The band gap and mean nearest-neighbour distance of 8 sheets that contain platinum were computed at the PBE level with VASP. The table below collects the results.

| crystal | band gap (eV) | mean nearest-neighbour distance (Å) |
|---|---|---|
| Pt2TeS3 | 1.34 | 2.448 |
| Pt3TeSe2S3 | 1.34 | 2.479 |
| HfPt2S6 | 1.57 | 2.430 |
| Pt4Te5S3 | 0.68 | 2.525 |
| Pt3Te2 | 0.00 | 2.658 |
| Zr2Pt2Te3Se5 | 0.00 | 2.616 |
| NbPtS4 | 0.00 | 2.433 |
| Hf2Pt2Te4SeS3 | 0.00 | 2.554 |

Mean nearest-neighbour distance and band gap tended to move in opposite directions: where the mean nearest-neighbour distance was larger, the band gap was mostly smaller. One exception was Pt4Te5S3: its mean nearest-neighbour distance was larger than that of NbPtS4 (2.525 Å against 2.433 Å), yet its band gap was larger (0.68 eV against 0.00 eV). Pt3Te2 had the largest mean nearest-neighbour distance in the table (2.658 Å), and HfPt2S6 had the smallest mean nearest-neighbour distance (2.430 Å).